Below are the electron–phonon coupling constant, Fermi velocity and phonon-limited resistivity at 300 K of 10 crystals of two elements. All values were calculated with r2SCAN in the unnamed plane-wave code.

```
crystal	structure	electron–phonon coupling λ	mean Fermi velocity (×10⁵ m/s)	resistivity from phonons at 300 K (μΩ cm)
CuAu3	Cmmm	0.3	11.43	4
ZrOs	CsCl type	0.1	9.71	4
CuPt	WC type	0.2	7.89	4
Co2P	antifluorite	0.2	5.65	5
Ni2Si	I4/mmm	0.2	6.07	5
Al3Ag	P-3m1	0.4	11.04	5
TaW	Cmmm	0.4	6.52	8
PtRu2	CdI2 type	0.6	5.43	10
LuPt3	Cu3Au type	0.3	4.17	15
Zr3Hf	Cu3Au type	1.2	4.50	35
```

A higher Fermi velocity tended to go with a lower phonon-limited resistivity at 300 K. Al3Ag and CuPt went against this. Al3Ag had the higher Fermi velocity, 11.04 ×10⁵ m/s against 7.89 ×10⁵ m/s, but its phonon-limited resistivity at 300 K, 5 μΩ cm, was higher than the 4 μΩ cm of CuPt.